# Table of density of states near the Fermi level and formation energy for crystals that contain vanadium

The following table holds calculated density of states near the Fermi level and formation energy for 9 crystals that contain vanadium. We run all calculations with TPSS in VASP.

| crystal | structure | DOS within 0.2 eV of the Fermi level (states/eV per atom) | formation energy (eV/atom) |
|---|---|---|---|
| V2In | I4/mmm | 0.7 | 0.0333 |
| VRu3 | Cu3Au type | 1.2 | -0.0740 |
| VRh3 | Cu3Au type | 0.6 | -0.3848 |
| Ti3VSi4 | Pmmm | 0.6 | -0.5296 |
| TiVIrMo | F-43m | 0.4 | -0.5340 |
| Nb2VCN2 | P-3m1 | 0.6 | -0.9077 |
| V4CN3 | Pm-3m | 0.8 | -0.9221 |
| VN | rock salt | 0.8 | -1.0337 |
| ZrVN2 | P-6m2 | 0.5 | -1.2964 |

At the top of the range for formation energy stands V2In with 0.0333 eV/atom. At the bottom stands ZrVN2 with -1.2964 eV/atom. The formation energy does not follow the density of states near the Fermi level in any clear way here. The 4 crystals that contain nitrogen have a mean formation energy of -1.0400 eV/atom, the others one of -0.2978 eV/atom.